# The volume per atom and formation energy of crystals that contain silicon

Calculations with WC in Quantum ESPRESSO 7.5 supplied the volume per atom and formation energy of the 9 crystals that contain silicon shown in the table.

| crystal | structure | volume per atom (Å³) | formation energy (eV/atom) |
|---|---|---|---|
| ScTiSi | P4/nmm | 17.653 | -0.7309 |
| Ti2WSi6 | C222 | 13.677 | -0.5784 |
| TiMoSi4 | P4/mmm | 13.694 | -0.5189 |
| WMoSi4 | P4/mmm | 13.458 | -0.4862 |
| ZrRuSi2 | P4/mmm | 14.936 | -0.4585 |
| SrSi2 | P4_132 | 22.905 | -0.4162 |
| SiC2N4 | Pn-3m | 21.281 | -0.2273 |
| Si3Ge2Sn | P3m1 | 23.083 | 0.0797 |
| Si5Sn | P3m1 | 22.308 | 0.0964 |

A larger volume per atom tends to go with a higher formation energy, although not in every case. One departure from the trend concerns ScTiSi and WMoSi4. The volume per atom is 17.653 Å³ for ScTiSi and 13.458 Å³ for WMoSi4, while the formation energy is -0.7309 eV/atom and -0.4862 eV/atom respectively, so the formation energy of ScTiSi is lower.